Using r2SCAN in GPAW 26.7.0, we calculated the maximum atomic spin moment and gap between filled and empty levels of 12 titanium-doped crystals, which the table below summarizes.

| crystal | crystal structure | defect | max. spin moment of an atom (μB) | gap between filled and empty levels (eV) |
|---|---|---|---|---|
| InCl3 | – | Ti-doped, sheet, cell of 32 atoms | 0.78 | 0.81 |
| ZnS | P6_3mc | Ti-doped, cell of 36 atoms | 1.34 | 0.62 |
| Al3As2P | Imm2 | Ti-doped, cell of 30 atoms | 0.75 | 0.52 |
| GaAgTe2 | I-42d | Ti-doped, cell of 32 atoms | 0.78 | 0.44 |
| ScAlN2 | Cm | Ti-doped, cell of 24 atoms | 0.53 | 0.40 |
| MgSc2S4 | spinel | Ti-doped, cell of 28 atoms | 0.73 | 0.28 |
| KFeSe2 | C2/c | Ti-doped, cell of 32 atoms | 3.33 | 0.22 |
| Cr2CdSe4 | spinel | Ti-doped, cell of 28 atoms | 2.96 | 0.10 |
| K2NaGaAs2 | C2/c | Ti-doped, cell of 24 atoms | 0.70 | 0.09 |
| ScIn3S6 | R3 | Ti-doped, cell of 40 atoms | 0.64 | 0.00 |
| CrF3 | R-3c | Ti-doped, cell of 32 atoms | 2.85 | 0.00 |
| KNbO3 | R3m | Ti-doped, cell of 35 atoms | 0.06 | 0.00 |

For the 3 crystals that contain potassium, the mean gap between filled and empty levels is 0.10 eV. The remaining crystals average 0.35 eV. The gap between filled and empty levels and the maximum atomic spin moment show no clear relation in this set.